Using PET-MAD-S 1.6 as implemented in UPET 0.3.1, we obtain the density and volume per atom of 12 crystals that contain copper, shown in the table.

| crystal | structure | density (g/cm³) | volume per atom (Å³) |
|---|---|---|---|
| Al6Cu | R-3 | 3.54 | 15.1 |
| Al2Cu | C2/m | 4.58 | 14.2 |
| VCu3Se2S2 | Cmm2 | 4.63 | 20.8 |
| CuF | P6_3/mmc | 5.07 | 13.5 |
| Ga2CuAgSe4 | I-4 | 5.57 | 23.4 |
| Cu3I2Br | Imm2 | 5.66 | 25.6 |
| Cu2GeO3 | Imm2 | 5.74 | 11.9 |
| Cu2S | F-43m | 6.11 | 14.4 |
| InCuO2 | R3m | 6.46 | 13.5 |
| GaCuSe2 | P4/mmm | 6.64 | 18.2 |
| LiCu2Sn | P6_3/mmc | 7.01 | 15.0 |
| CuIr2 | I4/mcm | 18.20 | 13.6 |

We find no clear connection between the density and the volume per atom of these crystals. The density of a crystal is its mean atomic mass over its volume per atom. A factor of 1.6605 converts this ratio from u/Å³ to g/cm³.